I calculated the band gap and mean nearest-neighbour distance of 15 crystals of space group I-42m with LDA, using the unnamed plane-wave code, and the table lists the results.

```
crystal     band gap (eV)  mean nearest-neighbour distance (Å)
Ni4PtRuSi6          0.000                               2.3010
Co4PtRuSi6          0.000                               2.2928
Pd4PtRuSi6          0.000                               2.4208
PtIr4RuSi6          0.000                               2.4377
SrEuTi2O6           0.000                               2.0504
GaIn3S4             0.000                               2.5205
EuTi2PbO6           0.000                               2.0609
Cs2RbTaSe8          0.499                               2.6225
SrAl2SnO6           1.026                               1.9625
SrTiAl2O6           1.436                               1.9376
Li3PS4              2.695                               2.1704
LuScAl2O6           3.001                               1.9082
Rb3TaO8             3.432                               1.8271
Cs2RbTaO8           3.442                               1.8484
Cs3TaO8             3.469                               1.8625
```

A larger mean nearest-neighbour distance mostly goes with a smaller band gap in this table. The band gap of Cs2RbTaSe8 is larger than that of Ni4PtRuSi6 (0.499 eV against 0.000 eV), even though Cs2RbTaSe8 has the larger mean nearest-neighbour distance (2.6225 Å against 2.3010 Å). With mean nearest-neighbour distances of 1.9376 Å and 1.9082 Å, SrTiAl2O6 and LuScAl2O6 are almost alike in this respect. Their band gaps, 1.436 eV and 3.001 eV, are not.